# Log entry: band gap and ionisation energy of films that contain aluminium

The table holds 12 films that contain aluminium with their band gap and ionisation energy, all calculated with HSE06@PBE using GPAW. All geometries come from an earlier relaxation with r2SCAN.

| crystal | crystal structure | film | band gap (eV) | ionisation energy (eV) |
|---|---|---|---|---|
| AlGa2As2P(010) | Imm2 | 5.9 Å | 0.94 | 5.6 |
| GaAlAs2(100) | Pmn2_1 | 6.1 Å | 0.95 | 5.6 |
| AlInAsP(100) | Pmn2_1 | 6.1 Å | 1.29 | 5.8 |
| AlGa2AsP2(11-20) | P3m1 | 7.9 Å | 1.91 | 5.8 |
| MgAl2C2(10-11) | P-3m1 | 5.2 Å | 2.01 | 4.1 |
| AlGaAsP(11-20) | P3m1 | 7.9 Å | 2.33 | 5.8 |
| Al2CO(11-20) | P-6m2 | 5.2 Å | 2.69 | 5.4 |
| AlP(11-20) | wurtzite | 7.7 Å | 2.73 | 6.3 |
| Al2InP3(100) | Imm2 | 4.0 Å | 2.97 | 6.3 |
| Al4AsP3(010) | Cm | 3.9 Å | 3.02 | 6.4 |
| Al2GaB3N6(10-10) | P31m | 4.3 Å | 3.22 | 5.9 |
| NbAlO4(001) | C2/m | 6.2 Å | 5.72 | 8.1 |

As a rough rule, a higher ionisation energy comes with a larger band gap in these crystals. Compare AlInAsP(100) and Al2CO(11-20). The ionisation energy of AlInAsP(100) is higher (5.8 eV against 5.4 eV), and still its band gap is smaller (1.29 eV against 2.69 eV). AlInAsP(100) and Al2GaB3N6(10-10) have nearly the same ionisation energy (5.8 eV and 5.9 eV), but clearly different band gaps (1.29 eV and 3.22 eV).